# Table of band gap and effective hole mass for crystals that contain caesium

Calculations with PBE in Elk 10.4.9 gave band gap and effective hole mass for 6 crystals that contain caesium, as tabulated below.

| crystal | band gap (eV) | hole mass (mₑ) |
|---|---|---|
| CsRbSn2Br6 (P4/mmm) | 0.595 | 0.06 |
| CsKI2 (P-3m1) | 3.773 | 1.24 |
| CsNaI2 (P-3m1) | 3.542 | 1.06 |
| Cs2IF (R-3m) | 3.586 | 1.53 |
| CsI (CsCl type) | 3.687 | 1.06 |
| CsPbCl2F (Cmmm) | 2.422 | 0.28 |

The table shows a tendency for effective hole mass to be larger where band gap is larger. CsKI2 and Cs2IF do not fit this pattern. Band gap is larger for CsKI2 (3.773 eV against 3.586 eV), while its effective hole mass is smaller (1.24 mₑ against 1.53 mₑ). At the top of the effective hole mass range is Cs2IF with 1.53 mₑ. At the bottom is CsRbSn2Br6 with 0.06 mₑ. Calculations with PBE usually give band gaps below the measured ones.